Mean nearest-neighbour distance, elastic constant C12, elastic constant C11 and Young's modulus for a set of crystals that contain germanium

This table collects mean nearest-neighbour distance, elastic constant C12, elastic constant C11 and Young's modulus for 10 crystals that contain germanium, each calculated with SevenNet-0 in SevenNet 0.13.0.

```
crystal         structure  mean nearest-neighbour distance (Å)  C12 (GPa)  C11 (GPa)  Young's modulus (GPa)
LaIn2SiGe            I4mm                                2.815         57      70.63                  18.77
KGeI2Br            P4/mmm                                3.088          6      42.12                  24.81
Ba3Cu3SiGe2           R32                                2.800         30      59.66                  43.82
Be2Ge        antifluorite                                2.357         80     108.01                  52.01
SiGeSn2O8             I-4                                1.801        196     331.01                 119.96
ZnIn6GeN8            P3m1                                2.039         93     191.91                 133.04
Nb2GeC               R-3m                                2.352        146     254.47                 146.75
Nb4Co7Ge6           Im-3m                                2.482        155     288.14                 164.91
Hf2GeO6             P-3m1                                2.094        139     321.06                 233.45
MgGeN2               R-3m                                2.111        136     353.22                 241.76
```

Of all entries, KGeI2Br has the largest mean nearest-neighbour distance (3.088 Å) and SiGeSn2O8 the smallest (1.801 Å). As a rule, the entries with a higher elastic constant C11 are those with a smaller mean nearest-neighbour distance. Compare Nb4Co7Ge6 with ZnIn6GeN8. Nb4Co7Ge6 has the higher elastic constant C11, 288.14 GPa against 191.91 GPa, and still its mean nearest-neighbour distance of 2.482 Å is larger than the 2.039 Å of ZnIn6GeN8.